**Sheets that contain chlorine compared by energy above the bulk, band gap and net spin moment per atom**

The values below are calculated with rVV10 in VASP and cover the energy above the bulk, band gap and net spin moment per atom of 9 sheets that contain chlorine.

| crystal | form | energy above the bulk (J/m²) | band gap (eV) | net moment per atom (μB) |
|---|---|---|---|---|
| TiGaCl6 | 2 layers | 0.26 | 0.30 | 0.125 |
| CdNiCl4 | 2 layers | 0.29 | 1.35 | 0.333 |
| MnZnCl4 | single layer | 0.26 | 1.72 | 0.833 |
| CoCl2 | single layer | 0.28 | 0.50 | 1.000 |
| MnCl3 | single layer | 0.20 | 0.58 | 1.000 |
| MnNiBr2Cl2 | 2 layers | 0.28 | 0.18 | 1.167 |
| FeCl3 | 3 layers | 0.28 | 0.32 | 1.250 |
| FeClO | 3 layers | 0.33 | 0.00 | 1.331 |
| MnFeCl4 | single layer | 0.27 | 0.00 | 1.500 |

The net spin moment per atom ranges from 0.125 μB for TiGaCl6 to 1.500 μB for MnFeCl4. The data show a broad trend in which the net spin moment per atom is smaller where the band gap is larger. The tendency does not hold for MnCl3 and TiGaCl6. With a band gap of 0.58 eV, MnCl3 exceeds TiGaCl6 (0.30 eV) in this respect, but its net spin moment per atom of 1.000 μB is larger than that of TiGaCl6, which is 0.125 μB. Averaged over the 3 crystals that contain iron, the net spin moment per atom is 1.360 μB, compared with 0.743 μB for the rest.